### Crystals that contain gallium: mean nearest-neighbour distance, effective hole mass and effective electron mass

The table below lists the mean nearest-neighbour distance, effective hole mass and effective electron mass of 7 crystals that contain gallium, calculated with optB88-vdW in CP2K.

| crystal | mean nearest-neighbour distance (Å) | hole mass (mₑ) | electron mass (mₑ) |
|---|---|---|---|
| Al2GaB3As3N3 (P-62m) | 1.8875 | 0.23 | 0.28 |
| Ga2CdS4 (spinel) | 2.5063 | 0.74 | 0.09 |
| Al3Ga2InP6 (P3m1) | 2.4006 | 0.36 | 0.14 |
| GaInS2 (P-3m1) | 2.4735 | 0.23 | 0.13 |
| Al3GaAs2P2 (P3m1) | 2.4218 | 0.23 | 0.12 |
| Ga5SbAsP3 (P1) | 2.4360 | 0.10 | 0.04 |
| AlGa4P5 (I-4m2) | 2.3867 | 0.22 | 0.13 |

- Taken as a whole, the table shows a tendency for the mean nearest-neighbour distance to be smaller in crystals whose effective electron mass is larger.
- For GaInS2 (effective electron mass 0.13 mₑ, mean nearest-neighbour distance 2.4735 Å) and Al3GaAs2P2 (effective electron mass 0.12 mₑ, mean nearest-neighbour distance 2.4218 Å), the tendency fails: the larger effective electron mass belongs to GaInS2, yet its mean nearest-neighbour distance is larger.
- Ga2CdS4 shows the largest mean nearest-neighbour distance in the table (2.5063 Å), while the smallest belongs to Al2GaB3As3N3 (1.8875 Å).